# Basal-plane Drude plasma energy, product of resistivity and mean free path and mean nearest-neighbour distance of crystals of two elements

The table lists basal-plane Drude plasma energy, product of resistivity and mean free path and mean nearest-neighbour distance for 6 crystals of two elements. All values were calculated with r2SCAN in the unnamed plane-wave code.

```
crystal  structure  basal-plane Drude plasma energy (eV)  resistivity × mean free path (×10⁻¹⁶ Ω m²)  mean nearest-neighbour distance (Å)
IrRu        P4/mmm                                 10.16                                       3.941                                2.692
Cu2Pt    CdI2 type                                  7.85                                       8.142                                2.548
ReC2      P6_3/mmc                                  7.31                                       6.702                                2.104
TaV         P4/nmm                                  7.23                                       4.671                                2.676
HfAu2       I4/mmm                                  3.33                                      20.434                                2.897
Y3N2          R-3m                                  3.27                                      22.464                                2.398
```

Compare product of resistivity and mean free path with mean nearest-neighbour distance. No clear pattern emerges in this table.